We calculate the density and volume per atom of 9 crystals that contain tellurium with PBE, running GPAW, and collect the results in this table. Unlike the other columns, the mean atomic mass follows from the formula rather than from the calculations.

| crystal | mean atomic mass (u) | density (g/cm³) | volume per atom (Å³) |
|---|---|---|---|
| PtTe2 (C2/m) | 150.1 | 9.73 | 25.623 |
| GeBiSbTe4 (P2/m) | 130.5 | 6.95 | 31.174 |
| GeBi2Te2Se2 (Imm2) | 129.1 | 6.61 | 32.437 |
| ScInGeTe4 (Cccm) | 106.1 | 5.79 | 30.439 |
| Ga3InTe4 (I422) | 104.3 | 5.84 | 29.643 |
| Ga4In4TeSe6S (Amm2) | 85.7 | 5.27 | 27.025 |
| Cu2Te (C2/c) | 84.9 | 5.65 | 24.942 |
| In4TeSeS4 (P1) | 79.4 | 5.25 | 25.132 |
| CuAg2TeS3I (Cm) | 78.7 | 5.14 | 25.422 |

The volume per atom ranges from 24.942 Å³ for Cu2Te to 32.437 Å³ for GeBi2Te2Se2. A larger volume per atom generally goes with a higher mean atomic mass in this table.

The tendency does not hold for ScInGeTe4 and PtTe2. Although ScInGeTe4 has a larger volume per atom (30.439 Å³, against 25.623 Å³ for PtTe2), its mean atomic mass of 106.1 u is lower than the 150.1 u of PtTe2. A further exception involves CuAg2TeS3I and Cu2Te. CuAg2TeS3I has the larger volume per atom (25.422 Å³ against 24.942 Å³), but its mean atomic mass is lower (78.7 u against 84.9 u). PtTe2 and CuAg2TeS3I match closely in volume per atom (25.623 Å³ against 25.422 Å³) and still differ clearly in mean atomic mass (150.1 u against 78.7 u).